Calculated effective electron mass and mean nearest-neighbour distance for crystals that contain hafnium

For 12 crystals that contain hafnium we have calculated the effective electron mass and mean nearest-neighbour distance with PBE, and the runs were done in CP2K 2026.2. The results are tabulated below. No calculation was needed for the mean atomic mass, which is fixed by the formula.

\begin{tabular}{lrrrr}
\hline
crystal & structure & electron mass (mₑ) & mean nearest-neighbour distance (Å) & mean atomic mass (u) \\
\hline
ZrHfO4 & P-4m2 & 0.88 & 2.070 & 55.6 \\
ZrHf2Si2GeN8 & C2 & 0.65 & 1.817 & 49.2 \\
Zr3HfO8 & C2/c & 0.87 & 2.062 & 48.3 \\
HfGeN2O & Cm & 0.51 & 1.862 & 59.0 \\
BaCaHf2O6 & I4mm & 0.59 & 2.174 & 63.0 \\
HfGeSn2N4 & Cm & 0.53 & 2.012 & 68.1 \\
HfTiO4 & C2/m & 3.23 & 1.909 & 48.4 \\
HfTi2SiO8 & Pmmm & 0.86 & 1.924 & 35.9 \\
HfSiO4 & P-3m1 & 0.77 & 1.744 & 45.1 \\
HfAu2S3 & Cc & 1.36 & 2.351 & 111.4 \\
HfGeN2 & C2/m & 0.58 & 2.172 & 69.8 \\
Sr2HfTiO6 & Fm-3m & 0.66 & 2.160 & 49.8 \\
\hline
\end{tabular}

The largest mean nearest-neighbour distance in the table belongs to HfAu2S3 (2.351 Å), and the smallest to HfSiO4 (1.744 Å). By and large, the mean atomic mass rises with the mean nearest-neighbour distance. Crystals whose mean nearest-neighbour distance is larger tend to have a mean atomic mass that is higher. Compare Zr3HfO8 and HfGeN2O. Although Zr3HfO8 has the larger mean nearest-neighbour distance (2.062 Å, with 1.862 Å for HfGeN2O), its mean atomic mass is lower, at 48.3 u against 59.0 u.